In the table, 12 point defects in crystals that contain oxygen are listed together with their maximum atomic spin moment and gap between filled and empty levels, obtained from r2SCAN+rVV10 calculations performed in the unnamed code. The geometries were taken from an earlier relaxation with r2SCAN.

| crystal | crystal structure | defect | max. spin moment of an atom (μB) | gap between filled and empty levels (eV) |
|---|---|---|---|---|
| Na2SO4 | Fddd | F-doped, cell of 28 atoms | 0.137 | 1.720 |
| ZnAl3GaCdO8 | R3m | F interstitial, cell of 29 atoms | 0.595 | 1.455 |
| Ni2SiO4 | spinel | S-doped, cell of 28 atoms | 1.697 | 1.291 |
| Al5HO8 | P6_3mc | Si-doped, cell of 28 atoms | 0.161 | 0.613 |
| MnAlO3 | P-1 | F-doped, cell of 30 atoms | 3.947 | 0.609 |
| Ta3VO10 | Amm2 | Hf-doped, cell of 42 atoms | 0.235 | 0.535 |
| Lu3GaO6 | R-3 | Pb-doped, cell of 40 atoms | 0.159 | 0.347 |
| Sr2CrClO4 | Pbcm | O vacancy (site 2 of 2), cell of 31 atoms | 1.865 | 0.187 |
| BaGeB2O6 | R-3 | Al-doped, cell of 70 atoms | 0.080 | 0.139 |
| CaMoO4 | I4_1/a | Sc-doped, cell of 48 atoms | 0.228 | 0.000 |
| Zn4SiSnO8 | F-43m | P-doped, cell of 56 atoms | 0.263 | 0.000 |
| Ba2LaRuO6 | P-1 | Mn-doped, cell of 40 atoms | 2.697 | 0.000 |

For the crystals listed here, the maximum atomic spin moment and the gap between filled and empty levels appear to be unrelated. The maximum atomic spin moments range from 0.080 μB for Al-doped BaGeB2O6 to 3.947 μB for F-doped MnAlO3.